Calculated band gaps of crystals that contain gallium

Below are the band gaps of 11 crystals that contain gallium. These were computed, not measured. We used revPBE as run in SIESTA 5.4.2. We did not relax the structures here. That had been done earlier with PBE. The mean atomic mass was not a result of the calculations. It followed from the formula. The band gaps here came from revPBE. Such gaps are usually smaller than measured ones.

| crystal | structure | band gap (eV) | mean atomic mass (u) |
|---|---|---|---|
| Ga8Sb3As2P3 | P3m1 | 0.000 | 72.9 |
| VGaSnC | P3m1 | 0.000 | 62.8 |
| Al2GaBBi4 | P3m1 | 0.000 | 121.3 |
| AlGa2Sb2As | P3m1 | 0.000 | 80.8 |
| GaPb3 | Fm-3m | 0.000 | 172.8 |
| Al2GaAs3 | I-4m2 | 1.314 | 58.1 |
| Al3Ga2InP6 | Cm | 1.632 | 43.4 |
| GaAlP2 | R3m | 1.694 | 39.7 |
| GaN | zinc blende | 1.706 | 41.9 |
| GaN | wurtzite | 1.853 | 41.9 |
| LiGaSe2 | I-42d | 2.163 | 58.7 |

We saw a tendency in the table. Where the band gap was larger, the mean atomic mass was mostly lower. LiGaSe2 went against this. Its band gap was larger than that of GaAlP2 (2.163 eV against 1.694 eV). Yet its mean atomic mass was higher: 58.7 u against 39.7 u.